Results for crystals of space group I4/mmm that contain indium: mean nearest-neighbour distance, density, formation energy and maximum zone-centre phonon frequency without LO shift

The table lists mean nearest-neighbour distance, density, formation energy and maximum zone-centre phonon frequency without LO shift for 6 crystals of space group I4/mmm that contain indium, calculated with r2SCAN in VASP.

```
crystal,mean nearest-neighbour distance (Å),density (g/cm³),formation energy (eV/atom),"max. phonon at Γ, no LO shift (cm⁻¹)"
InAu2,2.8190,14.51,-0.179,148.6
Cr2In,2.5234,8.45,0.436,353.9
YSc2InN4,2.3146,5.74,-1.524,541.5
In3Sn,3.3053,7.21,0.060,103.1
V2In,2.6290,7.53,-0.013,302.7
InNiSn,2.7018,8.33,-0.120,187.9
```

The highest formation energy in the table belongs to Cr2In (0.436 eV/atom), the lowest to YSc2InN4 (−1.524 eV/atom). Maximum zone-centre phonon frequency without LO shift and formation energy show no consistent connection in these data.